**Work function and density of states near the Fermi level in films with (010) faces**

This table reports calculated work function and density of states near the Fermi level for 8 films with (010) faces. The calculations used LDA in Quantum ESPRESSO 7.5. Geometries were taken from a prior relaxation with PBE.

```
crystal,crystal structure,film,work function (eV),DOS within 0.2 eV of the Fermi level (states/eV per atom)
NbW(010),Cmmm,11.4 Å,4.86,0.858
ZrTiSi4(010),Amm2,3.6 Å,4.72,1.013
Al2Mo(010),Cmmm,6.1 Å,4.54,0.952
Ta2Se2O3(010),–,"13 Å, Se at the surface",4.63,0.396
NiPdGe2(010),Pmn2_1,11.3 Å,4.86,0.453
TaW(010),–,"12 Å, Ta at the surface",5.01,0.828
Co2Rh(010),Immm,9.0 Å,5.08,1.570
Ta3W5Mo2(010),–,"12 Å, Mo at the surface",4.84,0.693
```

The work function ranges from 4.54 eV for Al2Mo(010) to 5.08 eV for Co2Rh(010). Sorting the crystals by work function does not produce any clear ordering in density of states near the Fermi level.